**Calculated defect formation energy and maximum shift of a host atom of lithium interstitials**

These are my SevenNet-l3i5+D3(BJ) results from SevenNet for 13 lithium interstitials, listing the defect formation energy and maximum shift of a host atom of each.

```
crystal      crystal structure                                                                     defect  defect formation energy (eV)  max. shift of a host atom (Å)
GeSeS               I2_12_12_1                                          Li interstitial, cell of 37 atoms                        -2.091                           0.26
ZrO2                 CdI2 type                                          Li interstitial, cell of 28 atoms                        -2.084                           0.38
NaLiNb2O6                   R3                                          Li interstitial, cell of 41 atoms                        -1.639                           0.41
MgCl2                     R-3m                                          Li interstitial, cell of 37 atoms                        -1.534                           0.09
B                         R-3m                                          Li interstitial, cell of 49 atoms                        -1.530                           0.04
Cd4Hg2Se3S3               P3m1                                          Li interstitial, cell of 37 atoms                        -1.382                           0.16
Se                      P3_121  Li interstitial, −1% biaxial strain in the (0001) plane, cell of 28 atoms                        -1.369                           0.26
Na2HgO2                 I4/mmm                                          Li interstitial, cell of 26 atoms                        -1.342                           0.33
GeSn3O8                   P2/m                                          Li interstitial, cell of 25 atoms                        -1.088                           0.27
MgZnO2                    Cmmm                                          Li interstitial, cell of 33 atoms                        -0.507                           0.29
Al2SbAs                    R3m                                          Li interstitial, cell of 29 atoms                        -0.223                           0.11
InAlN2                    P3m1                                          Li interstitial, cell of 37 atoms                        -0.085                           0.11
Y2O3                      Ia-3                                          Li interstitial, cell of 41 atoms                         0.265                           0.19
```

Of all the entries, the Li interstitial in Y2O3 comes out with the highest defect formation energy (0.265 eV), while the lowest defect formation energy belongs to the Li interstitial in GeSeS (-2.091 eV). In this set, the defect formation energy and the maximum shift of a host atom don't seem to be connected in any obvious way.

The defect energies are for neutral defects, with atoms exchanged with the pure elements.